We calculated the electron affinity, mean nearest-neighbour distance and ionisation energy of 9 films that contain arsenic with PBE, running the calculations in VASP. The table gathers the results.

| crystal | crystal structure | film | electron affinity (eV) | mean nearest-neighbour distance (Å) | ionisation energy (eV) |
|---|---|---|---|---|---|
| Al4GaAs2P3(100) | Imm2 | 7.9 Å | 4.172 | 2.3733 | 5.5 |
| GaIn2AsP2(100) | Imm2 | 4.2 Å | 3.542 | 2.4187 | 5.3 |
| AlInAsP(11-20) | P3m1 | 10.3 Å | 3.950 | 2.4546 | 5.2 |
| GaIn2SbAs2(11-20) | P3m1 | 4.4 Å | 3.732 | 2.5766 | 5.1 |
| Al3Ga2Sb4As(100) | Imm2 | 4.3 Å | 4.161 | 2.5888 | 5.0 |
| GaAs(110) | zinc blende | 12.2 Å | 4.039 | 2.4737 | 4.9 |
| TiTl2As2S6(10-10) | P-3 | 5.7 Å | 3.921 | 2.4399 | 4.9 |
| Ga2InSbAs2(11-20) | P3m1 | 8.5 Å | 3.973 | 2.5597 | 4.8 |
| ZnAs(010) | Pbca | 11.0 Å | 3.983 | 2.4772 | 4.7 |

The electron affinity and the ionisation energy do not follow each other in any clear way across these crystals.